For 6 films with (0001) faces, the work function and density of states near the Fermi level given below were calculated with optB88-vdW in CP2K 2026.2. Structural relaxation preceded these calculations and used PBE.

```
crystal	crystal structure	film	work function (eV)	DOS within 0.2 eV of the Fermi level (states/eV per atom)
TaGe2(0001)	P6_222	11.3 Å	4.51	0.714
Ru3Mo2(0001)	–	11 Å, Mo at the surface	4.64	1.134
Nb3Te4(0001)	P6_3/m	5.5 Å	4.70	0.620
Ru(0001)	–	11 Å, Ru at the surface	5.19	1.173
Ir2Ru3(0001)	–	11 Å, Ir at the surface	5.69	1.095
Pt2Ru3(0001)	–	11 Å, Pt at the surface	5.77	0.861
```

At the top of the density of states near the Fermi level scale stands Ru(0001) with 1.173 states/eV per atom, at the bottom Nb3Te4(0001) with 0.620 states/eV per atom. Ranked by work function, the crystals show no orderly sequence in density of states near the Fermi level.